### Notes on formation energy and band gap of crystals that contain oxygen

For 16 crystals that contain oxygen I calculated the formation energy and band gap with PBE, using the unnamed code. The results are in the table.

\begin{tabular}{lrr}
\hline
crystal & formation energy (eV/atom) & band gap (eV) \\
\hline
YCd4SbS3O (Pmmm) & -0.73 & 0.0 \\
AuAsO2 (P4mm) & -0.09 & 0.0 \\
SnSeO5 (Pnma) & -0.81 & 0.0 \\
IrWO4 (P-42\_1m) & -1.31 & 0.0 \\
Zr4TeS3O4 (R3) & -2.35 & 1.9 \\
Zn4CdSnO6 (Cm) & -1.23 & 0.3 \\
CoNi3O6 (R3) & -0.84 & 0.0 \\
VPO4 (Cmcm) & -2.20 & 0.0 \\
Y2TaNbO8 (P1) & -3.12 & 2.9 \\
Sr4ZrSn3O12 (P4/m) & -2.47 & 2.7 \\
KScZr2O6 (P4/mmm) & -2.85 & 1.7 \\
SnO2 (P4\_2/nmc) & -1.46 & 0.8 \\
Si3SnO8 (Immm) & -2.22 & 3.3 \\
Ba2NaLaTi4O12 (P4/mmm) & -3.05 & 1.8 \\
EuGd2O3 (Imm2) & -2.71 & 0.0 \\
MgSiO3 (R-3) & -2.68 & 5.8 \\
\hline
\end{tabular}

- I get the highest formation energy for AuAsO2, at -0.09 eV/atom, and the lowest formation energy for Y2TaNbO8, at -3.12 eV/atom.
- On the whole, the band gap is smaller where the formation energy is higher.
- One pair that does not fit is SnO2 (formation energy -1.46 eV/atom, band gap 0.8 eV) and EuGd2O3 (formation energy -2.71 eV/atom, band gap 0.0 eV). The formation energy of SnO2 is higher, and still its band gap is larger.
- For VPO4 I get a formation energy of -2.20 eV/atom and for Si3SnO8 one of -2.22 eV/atom, so nearly the same. Their band gaps, 0.0 eV and 3.3 eV, are clearly apart.